### Maximum atomic spin moment and band gap on the k-point mesh of crystals of space group Pnma that contain oxygen

For 9 crystals of space group Pnma that contain oxygen we compute the maximum atomic spin moment and band gap on the k-point mesh with PBE+U, using VASP, and collect the results in the table below. Gaps under 0.1 eV are given as zero.

```
crystal   max. spin moment of an atom (μB)  gap on the k-point mesh (eV)
CaMnSiO4                              4.63                           3.0
LiNiAsO4                              1.80                           3.1
Mn2SO4                                4.62                           2.4
NiTeO3                                1.78                           2.8
RbCrAgO3                              2.12                           0.7
LaMnO3                                3.89                           0.0
SrGd2O4                               6.84                           3.6
CrBiO3                                2.91                           2.2
LiCrGeO4                              2.95                           2.7
```

SrGd2O4 shows the largest band gap on the k-point mesh in the table (3.6 eV), while LaMnO3 shows the smallest (0.0 eV). The data reveal no systematic link between the band gap on the k-point mesh and the maximum atomic spin moment.